The table below lists the minimum direct gap and ionisation energy of 7 films that contain fluorine. All values were calculated with LDA using VASP. These calculations start from structures that had been relaxed with r2SCAN, not with the method used for the values themselves.

```
crystal       crystal structure    film  minimum direct gap (eV)  ionisation energy (eV)
YOF(100)                 P4/nmm   5.7 Å                     3.88                    4.98
SrF2(110)              fluorite  16.3 Å                     5.63                    6.78
BeF2(0001)               P3_121   8.7 Å                     6.98                   10.00
Cs3AlF6(110)              Fm-3m  13.0 Å                     4.99                    6.72
PbF2(010)                  Pnma   3.9 Å                     4.61                    7.12
CaZnF4(001)              I4_1/a  11.0 Å                     4.89                    8.63
Li2VO2F(110)               C2/m   7.9 Å                     0.45                    3.50
```

The ionisation energy ranges from 3.50 eV for Li2VO2F(110) to 10.00 eV for BeF2(0001). If we compare the minimum direct gap with the ionisation energy, we see a general tendency for a larger minimum direct gap to come with a higher ionisation energy. The tendency is not without exceptions. Compare SrF2(110) with CaZnF4(001): the minimum direct gap of SrF2(110), 5.63 eV, is larger than the 4.89 eV of CaZnF4(001), and yet the ionisation energy of SrF2(110), 6.78 eV, is lower than that of CaZnF4(001), 8.63 eV.